## Band gap, electron affinity and ionisation energy of single layers

Calculations with revPBE in SIESTA give the band gap, electron affinity and ionisation energy of the 6 single layers listed here. The calculations start from structures that had already been relaxed with PBEsol.

| crystal | band gap (eV) | electron affinity (eV) | ionisation energy (eV) |
|---|---|---|---|
| ZrSeS | 0.667 | 5.07 | 5.73 |
| InSe | 1.869 | 3.99 | 5.86 |
| Zr2TeSeS2 | 0.260 | 4.93 | 5.19 |
| Zr4TeSe3S4 | 0.369 | 5.00 | 5.37 |
| GaSe | 2.423 | 3.25 | 5.67 |
| SnSeS | 1.075 | 4.92 | 6.00 |

The largest band gap in the table belongs to GaSe (2.423 eV), the smallest to Zr2TeSeS2 (0.260 eV). There is a tendency for the electron affinity to be smaller where the band gap is larger. The trend does not hold everywhere. Compared with Zr2TeSeS2, ZrSeS has a larger band gap (0.667 eV against 0.260 eV), but its electron affinity is larger (5.07 eV against 4.93 eV). Of the crystals listed, 3 contain zirconium. Their mean band gap is 0.432 eV, while that of the others is 1.789 eV.